The table lists the densities of states near the Fermi level of 12 crystals that contain boron, calculated with PBE+D3(BJ) in CP2K. Mean atomic masses are obtained from the chemical formula, not from the calculations.

| crystal | DOS within 0.2 eV of the Fermi level (states/eV per atom) | mean atomic mass (u) |
|---|---|---|
| AlB3PN3 (P3m1) | 0.092 | 17 |
| AlB3P2N2 (P3m1) | 0.157 | 19 |
| AlB3AsN3 (P3m1) | 0.107 | 22 |
| GaB3P2N2 (Cm) | 0.155 | 24 |
| AlB3SbN3 (P3m1) | 0.108 | 28 |
| InB4P5 (Cm) | 0.083 | 31 |
| AlBAsN (Pmm2) | 0.203 | 32 |
| AlBAs2 (P-6m2) | 0.075 | 47 |
| LaB2 (I4/mmm) | 0.528 | 54 |
| LiBTe2 (P3m1) | 0.331 | 68 |
| In2BAs3 (P3m1) | 0.070 | 78 |
| In2BSb3 (Imm2) | 0.081 | 101 |

The density of states near the Fermi level does not follow the mean atomic mass in any clear way here. The density of states near the Fermi level increases steadily down the group in the series AlB3PN3 0.092 states/eV per atom, AlB3AsN3 0.107 states/eV per atom, AlB3SbN3 0.108 states/eV per atom.